Using Quantum ESPRESSO with PBE+D3(BJ), we calculated the density, minimum direct gap and effective hole mass of 15 crystals that contain bromine, and the results are collected in the table.

\begin{tabular}{lrrr}
\hline
crystal & density (g/cm³) & minimum direct gap (eV) & hole mass (mₑ) \\
\hline
AuBr (I4\_1/amd) & 8.24 & 1.74 & 0.4 \\
Al2PBr (R3m) & 2.67 & 0.92 & 0.4 \\
Ga2PBr (R3m) & 3.99 & 1.45 & 0.6 \\
Mg2IBr3 (P3m1) & 4.08 & 3.03 & 0.6 \\
In2PBr (R3m) & 4.41 & 1.22 & 0.7 \\
SbSBr (Pnma) & 4.95 & 1.81 & 0.7 \\
SrPbAsBr (Pmm2) & 4.44 & 1.10 & 0.8 \\
CdHgBr4 (C2/m) & 5.92 & 2.00 & 1.0 \\
BiBrO (P4/nmm) & 8.08 & 2.37 & 1.0 \\
Sn2I3Br (P3m1) & 5.01 & 1.69 & 1.1 \\
LiAlBr4 (Cmmm) & 3.98 & 2.36 & 1.1 \\
AlCuBr4 (Cmmm) & 4.63 & 0.52 & 1.2 \\
BiBr3 (P-31m) & 5.27 & 2.59 & 1.3 \\
RbBr (rock salt) & 3.41 & 4.36 & 1.4 \\
Br2Cl3F3 (Cm) & 2.84 & 1.69 & 3.5 \\
\hline
\end{tabular}

Values of density range from 2.67 g/cm³ for Al2PBr up to 8.24 g/cm³ for AuBr. Between density and minimum direct gap, the table shows no evident link. For Al2PBr 2.67 g/cm³, Ga2PBr 3.99 g/cm³, In2PBr 4.41 g/cm³, where one element moves down its group, the density goes up at every step.